Calculations with LAK in VASP 6.6.1 give the degree of spin polarisation near the Fermi level, maximum atomic spin moment and Fermi velocity of the 10 crystals that contain iron shown in the table. The crystal structures were relaxed beforehand with PBE.

```json
[
  {"crystal": "FeNiPtMo", "structure": "P4mm", "degree of spin polarisation (%)": 0.25, "max. spin moment of an atom (μB)": 3.3, "mean Fermi velocity (×10⁵ m/s)": 3.85},
  {"crystal": "BeFeNi2", "structure": "P4/mmm", "degree of spin polarisation (%)": 30.94, "max. spin moment of an atom (μB)": 3.1, "mean Fermi velocity (×10⁵ m/s)": 5.82},
  {"crystal": "Fe3Co", "structure": "P4/mmm", "degree of spin polarisation (%)": 35.14, "max. spin moment of an atom (μB)": 2.9, "mean Fermi velocity (×10⁵ m/s)": 5.20},
  {"crystal": "MnFeNiPt", "structure": "Pmmm", "degree of spin polarisation (%)": 37.27, "max. spin moment of an atom (μB)": 3.9, "mean Fermi velocity (×10⁵ m/s)": 5.10},
  {"crystal": "TaFeNiPt", "structure": "P4mm", "degree of spin polarisation (%)": 38.00, "max. spin moment of an atom (μB)": 3.3, "mean Fermi velocity (×10⁵ m/s)": 3.72},
  {"crystal": "FeNiPt", "structure": "Imm2", "degree of spin polarisation (%)": 53.57, "max. spin moment of an atom (μB)": 3.3, "mean Fermi velocity (×10⁵ m/s)": 4.45},
  {"crystal": "FeCo2Ni", "structure": "P4/mmm", "degree of spin polarisation (%)": 61.20, "max. spin moment of an atom (μB)": 3.0, "mean Fermi velocity (×10⁵ m/s)": 3.96},
  {"crystal": "FeNi", "structure": "R-3m", "degree of spin polarisation (%)": 72.71, "max. spin moment of an atom (μB)": 3.0, "mean Fermi velocity (×10⁵ m/s)": 3.73},
  {"crystal": "FeNi2Pt", "structure": "P-6m2", "degree of spin polarisation (%)": 73.18, "max. spin moment of an atom (μB)": 3.1, "mean Fermi velocity (×10⁵ m/s)": 3.03},
  {"crystal": "FeRu", "structure": "CsCl type", "degree of spin polarisation (%)": 84.90, "max. spin moment of an atom (μB)": 3.2, "mean Fermi velocity (×10⁵ m/s)": 2.96}
]
```

In most cases the Fermi velocity is lower where the degree of spin polarisation near the Fermi level is higher. The tendency does not hold for MnFeNiPt and FeNiPtMo: the degree of spin polarisation near the Fermi level of MnFeNiPt is higher (37.27 % against 0.25 %), while its Fermi velocity is higher (5.10 ×10⁵ m/s against 3.85 ×10⁵ m/s). A second deviation occurs between FeCo2Ni and TaFeNiPt, where the higher degree of spin polarisation near the Fermi level belongs to FeCo2Ni (61.20 % against 38.00 %) but the Fermi velocity of FeCo2Ni, 3.96 ×10⁵ m/s, is higher than that of TaFeNiPt, 3.72 ×10⁵ m/s.